### Current results on mean nearest-neighbour distance and density for crystals of space group I-4m2 that contain oxygen

In this round I calculated mean nearest-neighbour distance and density for 11 crystals of space group I-4m2 that contain oxygen using UPET with PET-OMAD-S, and I list the values here. The mean atomic mass column is taken from the formulas and not from any of the runs.

| crystal | mean nearest-neighbour distance (Å) | density (g/cm³) | mean atomic mass (u) |
|---|---|---|---|
| HfNbO4 | 2.03 | 6.93 | 56 |
| LuScP2O8 | 1.66 | 5.16 | 34 |
| YV2BiO8 | 1.81 | 5.35 | 44 |
| Y2AsPO8 | 1.75 | 4.53 | 34 |
| HfTiO4 | 1.98 | 6.40 | 48 |
| GeSnO4 | 1.92 | 5.82 | 43 |
| La2Ti3ZnO10 | 1.97 | 5.50 | 40 |
| BaSrCu4O4 | 1.97 | 5.91 | 54 |
| LiLaSb2O7 | 2.04 | 5.47 | 46 |
| NbWO4 | 1.99 | 8.38 | 57 |
| VAlO4 | 1.86 | 3.89 | 24 |

NbWO4 comes out with the highest density in the table, 8.38 g/cm³, while the lowest density, 3.89 g/cm³, belongs to VAlO4. I see a general tendency for a higher density to go with a higher mean atomic mass.

The trend fails for GeSnO4 and LiLaSb2O7. GeSnO4 leads in density, 5.82 g/cm³ to 5.47 g/cm³, and yet its mean atomic mass of 43 u is lower than the 46 u of LiLaSb2O7. Despite the heavier atoms of LiLaSb2O7, its density is below that of GeSnO4. I attribute this to the larger room each atom takes up in LiLaSb2O7, with a volume per atom of 13.827 Å³ compared with 12.139 Å³, since density is mean atomic mass over volume per atom. I also found La2Ti3ZnO10 and YV2BiO8 to go against the trend. The density of La2Ti3ZnO10 is higher, at 5.50 g/cm³ compared with 5.35 g/cm³ for YV2BiO8, but its mean atomic mass is lower, at 40 u against 44 u.